## Calculated surface energy, net spin moment per atom and density of states near the Fermi level for films that contain cobalt

Below are surface energy, net spin moment per atom and density of states near the Fermi level of 20 films that contain cobalt. All values come from PBE calculations run in VASP.

| crystal | crystal structure | film | surface energy (J/m²) | net moment per atom (μB) | DOS within 0.2 eV of the Fermi level (states/eV per atom) |
|---|---|---|---|---|---|
| Co2RhRu(110) | P4/mmm | 3.7 Å | 2.45 | 1.04 | 1.70 |
| Co2Pt3Rh(101) | P4/mmm | 5.3 Å | 1.84 | 0.92 | 1.45 |
| CoPt(10-10) | R-3m | 3.9 Å | 1.86 | 1.22 | 1.40 |
| FeCoNi(11-20) | P3m1 | 5.0 Å | 2.25 | 1.76 | 1.26 |
| Nb3Co8(100) | C2/m | 8.0 Å | 2.56 | 0.51 | 1.26 |
| CoCu2(110) | fluorite | 9.8 Å | 1.07 | 0.60 | 1.19 |
| FeCo2(0001) | CdI2 type | 6.2 Å | 2.13 | 1.98 | 1.08 |
| Fe2CoNi(100) | I-4m2 | 3.5 Å | 2.24 | 2.11 | 1.03 |
| Co3W(0001) | P6_3/mmc | 6.1 Å | 2.73 | 0.40 | 0.99 |
| AlCo(10-10) | R-3m | 6.3 Å | 1.50 | 0.37 | 0.99 |
| Fe4CoNi2(0001) | R-3m | 11.5 Å | 2.08 | 2.05 | 0.96 |
| FeCoPd(100) | I4mm | 7.0 Å | 1.90 | 1.71 | 0.94 |
| Fe3Co2Pt(110) | P4/mmm | 5.9 Å | 2.22 | 2.10 | 0.90 |
| Fe3Co(010) | Cmmm | 8.1 Å | 2.34 | 2.42 | 0.89 |
| MnCoGe(11-20) | P6_3/mmc | 4.1 Å | 1.52 | 1.42 | 0.82 |
| Fe4Co(110) | I4/m | 9.0 Å | 2.54 | 2.51 | 0.77 |
| CoSi(110) | CsCl type | 5.9 Å | 0.95 | 0.01 | 0.66 |
| TiAl2CoPt2(010) | Amm2 | 7.8 Å | 1.71 | 0.06 | 0.62 |
| Al4Co(10-11) | R-3m | 9.8 Å | 1.10 | 0.09 | 0.61 |
| MnCoB2(100) | Pmn2_1 | 6.0 Å | 2.95 | 0.52 | 0.51 |

Of all entries, Co2RhRu(110) has the highest density of states near the Fermi level at 1.70 states/eV per atom, while MnCoB2(100) has the lowest at 0.51 states/eV per atom. No clear link between the density of states near the Fermi level and the net spin moment per atom is visible here. Averaged over the 3 crystals that contain aluminium, the density of states near the Fermi level is 0.74 states/eV per atom, against 1.05 states/eV per atom for the remaining ones.